This table summarises the lattice parameter c and mean nearest-neighbour distance of 8 crystals of space group I4/m that contain nitrogen. Each value comes from a SevenNet-l3i5 calculation run in SevenNet.

```
crystal	c (Å)	mean nearest-neighbour distance (Å)
Ta4VN5	4.364	2.12
VW4N5	4.084	2.07
V4CrN5	4.133	1.97
Zr4CrN5	4.564	2.21
ScHf4N5	4.529	2.26
Ta4N5	4.292	2.12
Ti4CrN5	4.235	2.09
Nb4VN5	4.384	2.12
```

On the whole, the mean nearest-neighbour distance tends to rise with the lattice parameter c. Compare V4CrN5 with VW4N5: the former has the larger lattice parameter c, at 4.133 Å against 4.084 Å, but its mean nearest-neighbour distance of 1.97 Å is smaller than the 2.07 Å of VW4N5. At 2.26 Å, the mean nearest-neighbour distance of ScHf4N5 is the largest in the set. At the other end, V4CrN5 has a mean nearest-neighbour distance of 1.97 Å.